## Computed volume per atom, density of states near the Fermi level and lattice parameter c of crystals of space group Imma that contain lead

The volume per atom, density of states near the Fermi level and lattice parameter c shown here for 6 crystals of space group Imma that contain lead were obtained by calculation, with LDA as the method and VASP 6.6.1 as the program.

| crystal | volume per atom (Å³) | DOS within 0.2 eV of the Fermi level (states/eV per atom) | c (Å) |
|---|---|---|---|
| InPtPb | 21.5 | 0.27 | 6.8479 |
| HgPtPb | 21.3 | 0.42 | 7.0876 |
| CdPtPb | 20.7 | 0.38 | 7.1103 |
| MgPtPb | 19.8 | 0.34 | 6.9565 |
| AgPtPb | 19.2 | 0.65 | 7.3978 |
| AlPtPb | 18.9 | 0.25 | 6.6439 |

No crystal in the table exceeds AgPtPb in lattice parameter c, which reaches 7.3978 Å there, and none falls below AlPtPb, at 6.6439 Å. If we compare the density of states near the Fermi level with the lattice parameter c, we find that the two rise together for the most part. The tendency does not always hold. For HgPtPb the density of states near the Fermi level is 0.42 states/eV per atom, for CdPtPb it is 0.38 states/eV per atom. The lattice parameter c of HgPtPb is 7.0876 Å, which is smaller than the 7.1103 Å of CdPtPb.